## Distance to the site's neighbours, change in volume per atom and substitution energy computed for a set of point defects in crystals that contain mercury

We report the distance to the site's neighbours, change in volume per atom and substitution energy of 9 point defects in crystals that contain mercury. All values were computed with PET-OMat-S in UPET 0.3.1.

```
crystal,crystal structure,defect,mean distance to neighbours (Å),change in volume (%),substitution energy (eV)
Na4HgP2,R-3m,"C-doped, cell of 28 atoms",2.09,-3.062,4.45
Cd3HgSe2S2,Pm,"Ga-doped, cell of 32 atoms",2.39,-1.000,-0.69
ZnHgS2,P3m1,"P-doped, cell of 36 atoms",2.41,0.251,1.36
ZnCd2HgSe4,Cm,"Cu-doped, cell of 32 atoms",2.47,-2.341,0.40
MgHgS2,R3m,"P-doped, cell of 28 atoms",2.48,0.618,2.43
CdHgTeS,P-4m2,"As-doped, cell of 32 atoms",2.61,0.576,1.08
Ga2HgSe4,I-4,"Sb-doped, cell of 35 atoms",2.68,1.226,1.62
Zn3Hg2Se5,R3m,"Cd-doped, cell of 30 atoms",2.68,1.554,0.10
HgCdTe2,P-4m2,"Ga-doped, cell of 32 atoms",2.72,-0.604,0.34
```

In most cases, the crystals with a larger distance to the site's neighbours also have a larger change in volume per atom. Ga-doped HgCdTe2 and P-doped MgHgS2 run against this trend. Ga-doped HgCdTe2 has the larger distance to the site's neighbours (2.72 Å against 2.48 Å). Yet its change in volume per atom is smaller (-0.604 % against 0.618 %).

Cu-doped ZnCd2HgSe4 and P-doped MgHgS2 have nearly the same distance to the site's neighbours, at 2.47 Å and 2.48 Å. Their changes in volume per atom differ clearly, at -2.341 % and 0.618 %. Among these crystals, the change in volume per atom is largest for Cd-doped Zn3Hg2Se5 (1.554 %). It is smallest for C-doped Na4HgP2 (-3.062 %).

Each defect is neutral. Its energy is computed for atoms exchanged with the pure elements.